### Calculated elastic constant C12, Poisson's ratio and elastic constant C44 of crystals that contain magnesium

Ran 9 crystals that contain magnesium in UPET with PET-OMat-S. The table lists the resulting elastic constant C12, Poisson's ratio and elastic constant C44.

| crystal | C12 (GPa) | Poisson's ratio | C44 (GPa) |
|---|---|---|---|
| Mg4SnTeSe4 (R3m) | 32 | 0.244 | 35.16 |
| LiMg4B3N6 (Im-3m) | 43 | 0.273 | 37.82 |
| MgCdSn2P4 (I-4) | 42 | 0.277 | 39.95 |
| MgCu2SnTe4 (I-4) | 35 | 0.324 | 23.24 |
| MgCdAsCl (P3m1) | 34 | 0.347 | 11.72 |
| MgHgS2 (P-4m2) | 31 | 0.349 | 25.70 |
| MgS (wurtzite) | 45 | 0.354 | 18.27 |
| MgAg2 (cubic Laves) | 59 | 0.377 | 26.08 |
| MgPb3 (P-6m2) | 43 | 0.443 | 2.76 |

Trend: higher elastic constant C44, lower Poisson's ratio. It holds for most rows, not all. MgAg2 is an exception with respect to MgCdAsCl. Its elastic constant C44 is higher (26.08 GPa against 11.72 GPa), but its Poisson's ratio is higher (0.377 against 0.347).

MgPb3 has the highest Poisson's ratio in the table, 0.443. Mg4SnTeSe4 has the lowest, 0.244. The 3 crystals that contain tin average 0.282 in Poisson's ratio. The others average 0.357.